Crystals of two elements: calculated density and volume per atom

I ran r2SCAN calculations in VASP 6.6.1 for 14 crystals of two elements, and the table gives the resulting density and volume per atom. I took the mean atomic mass directly from the formula, as it did not come out of the calculations.

| crystal | structure | mean atomic mass (u) | density (g/cm³) | volume per atom (Å³) |
|---|---|---|---|---|
| HfF2 | I4/mmm | 72 | 9.887 | 12.1 |
| Ta3Si5 | P4/mmm | 85 | 9.500 | 14.9 |
| PbO2 | P4_2/mnm | 80 | 9.332 | 14.2 |
| InPb | CsCl type | 161 | 9.243 | 28.9 |
| NiGe2 | Cmce | 68 | 7.617 | 14.8 |
| Ga5Pd | I4/mcm | 76 | 7.368 | 17.1 |
| PdTe | zinc blende | 117 | 7.215 | 26.9 |
| MoP2 | P6_3/mmc | 53 | 5.793 | 15.1 |
| Al3Fe2 | I4/mmm | 39 | 5.302 | 12.1 |
| Si3Pb | C2/m | 73 | 5.006 | 24.2 |
| NiS | P4_2/mmc | 45 | 4.829 | 15.6 |
| Si5Pb | P3m1 | 58 | 4.206 | 22.9 |
| Al5Ni | P4/mmm | 32 | 3.690 | 14.5 |
| SiC | R-3m | 20 | 3.043 | 10.9 |

Crystals with a higher density mostly had a higher mean atomic mass as well. This did not hold for HfF2 compared with PdTe. With a higher density of 9.887 g/cm³ against 7.215 g/cm³, HfF2 still had a lower mean atomic mass, 72 u against 117 u.

PdTe came out less dense than HfF2 even though its atoms were heavier. This was because they took up more room, 26.9 Å³ per atom against 12.1 Å³, and density is the mean atomic mass divided by the volume per atom. The lowest density belonged to SiC (3.043 g/cm³) and the highest density to HfF2 (9.887 g/cm³). Similar density did not mean similar mean atomic mass here: PbO2 and InPb had 9.332 g/cm³ and 9.243 g/cm³, but 80 u and 161 u.